For 8 point defects in crystals that contain aluminium, maximum atomic spin moment, maximum gap near the Fermi level and defect formation energy were calculated with r2SCAN, using VASP 6.6.1. The results are collected below.

\begin{tabular}{lrrrrr}
\hline
crystal & crystal structure & defect & max. spin moment of an atom (μB) & max. gap near the Fermi level (eV) & defect formation energy (eV) \\
\hline
ZnAl2O4 & spinel & Zn vacancy, cell of 27 atoms & 0.41 & 4.2 & 6.866 \\
AlGa3In2N6 & P3m1 & In vacancy (site 1 of 2), cell of 35 atoms & 0.54 & 0.2 & 5.731 \\
Sc3Al2GaN6 & R3 & N vacancy (site 2 of 4), cell of 23 atoms & 0.13 & 1.1 & 4.623 \\
ScAl2BiO6 & R3 & Sc vacancy, cell of 39 atoms & 0.23 & 3.2 & 11.355 \\
YAlGa4N6 & Cm & Ga vacancy (site 2 of 2), cell of 35 atoms & 0.54 & 1.3 & 7.417 \\
Al3Ga2P5 & Cm & Ga vacancy (site 1 of 2), cell of 29 atoms & 0.30 & 1.1 & 4.908 \\
Al6GaP7 & Cm & P vacancy (site 6 of 7), cell of 41 atoms & 0.22 & 1.3 & 4.583 \\
TaAlO4 & Pbcn & Ta vacancy, cell of 47 atoms & 0.99 & 2.0 & 18.360 \\
\hline
\end{tabular}

For most crystals, the larger the maximum atomic spin moment, the higher the defect formation energy. The trend does not always hold. The In vacancy in AlGa3In2N6 has a larger maximum atomic spin moment than the Sc vacancy in ScAl2BiO6 (0.54 μB against 0.23 μB), yet its defect formation energy is lower: 5.731 eV compared with 11.355 eV.